This table presents the defect formation energy and density of states near the Fermi level of 18 point defects in crystals that contain vanadium. The values were computed with PBEsol using VASP 6.6.1.

| crystal | crystal structure | defect | defect formation energy (eV) | DOS within 0.4 eV of the Fermi level (states/eV per atom) |
|---|---|---|---|---|
| NbVN2 | Pmm2 | Nb-on-V antisite, cell of 32 atoms | 0.0 | 0.17 |
| VMnO4 | Cmmm | Mn vacancy, cell of 23 atoms | 4.8 | 0.22 |
| TaVO4 | Cmmm | Ta vacancy, cell of 23 atoms | 4.5 | 0.28 |
| Ti3VO8 | Cmmm | H interstitial, cell of 25 atoms | -0.3 | 0.31 |
| Hf2TiVO8 | P2/m | O vacancy (next to 2 Hf and 1 Ti), cell of 23 atoms | 5.8 | 0.34 |
| VO2 | P4_2/mnm | B interstitial, cell of 25 atoms | -1.8 | 0.44 |
| VMoN2 | P-3m1 | Mo-on-V antisite, cell of 36 atoms | 1.5 | 0.45 |
| VReB4 | P-6m2 | Re vacancy, cell of 23 atoms | 6.7 | 0.46 |
| V6O7F5 | Amm2 | C interstitial, cell of 37 atoms | 3.9 | 0.50 |
| ZrVN2 | P-3m1 | Zr vacancy, −4.5% biaxial strain in the (0001) plane, cell of 35 atoms | 2.0 | 0.53 |
| VTlAgF6 | F-43m | V vacancy, cell of 35 atoms | 7.2 | 0.55 |
| VCr2O4 | spinel | O vacancy, cell of 27 atoms | 5.1 | 0.57 |
| Zr2V2SiGe | P4mm | Ge-on-Zr antisite (5-fold site), cell of 24 atoms | 3.4 | 0.59 |
| TiVIn3Cu3 | P4mm | V vacancy, cell of 31 atoms | -0.6 | 0.66 |
| VClO | – | V vacancy, sheet, cell of 23 atoms | 1.7 | 0.68 |
| VNiPt | Pmmm | V vacancy (next to 2 Ni, 8 Pt and 2 V), cell of 35 atoms | 2.9 | 0.90 |
| V3Si | Pm-3n | Si-on-V antisite, cell of 32 atoms | 1.8 | 1.05 |
| HfV2 | cubic Laves | Hf vacancy, cell of 23 atoms | 3.6 | 1.44 |

Knowing the defect formation energy of a crystal in the table gives little indication of its density of states near the Fermi level.